## A table of minimum direct gaps for crystals that contain tin

For 8 crystals that contain tin, the minimum direct gaps were calculated with LDA in SIESTA, and the results are collected below. The crystal structures had been relaxed beforehand with a different method, r2SCAN+D3(BJ). Only the mean atomic mass is not a calculated result. It is obtained from the formula.

```
crystal     structure  mean atomic mass (u)  minimum direct gap (eV)
GeSnBi4Se8         Cm                118.50                     0.25
PtSnSe4          P2/m                104.95                     0.59
PtSn2Se2S4       C2/m                 79.85                     1.06
SnSeS            P3m1                 76.58                     1.22
CdSnO2           P4mm                 65.78                     0.92
SnBiPS6            R3                 61.22                     0.82
ZnSn3O4          I4mm                 60.69                     1.94
MgSnO2           P4mm                 43.75                     1.89
```

On the whole, the minimum direct gap is smaller where the mean atomic mass is higher, although the rule is not strict. One exception is PtSn2Se2S4, which has a higher mean atomic mass than SnBiPS6 (79.85 u against 61.22 u) but a larger minimum direct gap (1.06 eV against 0.82 eV). If we separate the 3 crystals that contain oxygen from the rest, their mean minimum direct gap is 1.58 eV, compared with 0.79 eV for the rest. Of the crystals in the table, ZnSn3O4 has the largest minimum direct gap, at 1.94 eV, while GeSnBi4Se8 has the smallest, at 0.25 eV.